Maximum gap near the Fermi level and maximum atomic spin moment of point defects in crystals that contain silicon

CP2K calculations with PBE give the maximum gap near the Fermi level and maximum atomic spin moment listed here for 11 point defects in crystals that contain silicon. The crystal structures were relaxed beforehand with PBEsol.

| crystal | crystal structure | defect | max. gap near the Fermi level (eV) | max. spin moment of an atom (μB) |
|---|---|---|---|---|
| HfSiO4 | P2_1 | Fe-doped, cell of 24 atoms | 1.4 | 3.09 |
| TiSiO4 | F-43m | Sb-doped, cell of 24 atoms | 1.8 | 0.50 |
| YScSi2O7 | C2 | 14.3% N | 2.6 | 0.90 |
| Ca3SiO | Imma | Si vacancy, cell of 29 atoms | 0.6 | 0.00 |
| TiSi2O6 | C222 | 4.17% N | 2.4 | 0.90 |
| Si3GeO8 | Cmmm | N-doped, cell of 48 atoms | 2.8 | 0.91 |
| Si2GeN4 | Cc | B-doped, cell of 28 atoms | 3.4 | 0.14 |
| Hf2Si3C5 | P3m1 | B-doped, cell of 30 atoms | 0.8 | 0.31 |
| TiSi5N8 | Pm | C-doped, cell of 28 atoms | 1.2 | 0.79 |
| SiSeS | P1 | 25% P | 1.5 | 0.73 |
| SiGeO4 | Pmmm | 25% Fe | 0.7 | 1.86 |

Fe-doped HfSiO4 has the largest maximum atomic spin moment in the table, 3.09 μB, and the Si vacancy in Ca3SiO the smallest, 0.00 μB. No clear trend links the maximum gap near the Fermi level to the maximum atomic spin moment in these crystals.